### Crystals of space group I4/mmm that contain nitrogen: formation energy, volume per atom and density of states near the Fermi level

The table below lists the calculated formation energy, volume per atom and density of states near the Fermi level of 6 crystals of space group I4/mmm that contain nitrogen. All values were obtained with r2SCAN in the unnamed plane-wave code.

```
crystal    formation energy (eV/atom)  volume per atom (Å³)  DOS within 0.2 eV of the Fermi level (states/eV per atom)
CsN2                            -0.23                25.839                                                      0.647
TaNb4N5                         -1.11                10.762                                                      0.459
Nb4CN2                          -0.98                12.159                                                      0.455
TaNb3C2N2                       -0.90                10.954                                                      0.403
Ti3CN2                          -1.68                 9.683                                                      0.343
Zr3CN2                          -1.69                12.401                                                      0.261
```

The formation energy ranges from -1.69 eV/atom for Zr3CN2 to -0.23 eV/atom for CsN2. There is a general tendency for the density of states near the Fermi level to be higher in crystals whose formation energy is higher. An exception is found in TaNb3C2N2 and TaNb4N5. The formation energy is -0.90 eV/atom for TaNb3C2N2 and -1.11 eV/atom for TaNb4N5, so TaNb3C2N2 has the higher formation energy, while its density of states near the Fermi level, 0.403 states/eV per atom, is lower than that of TaNb4N5, 0.459 states/eV per atom.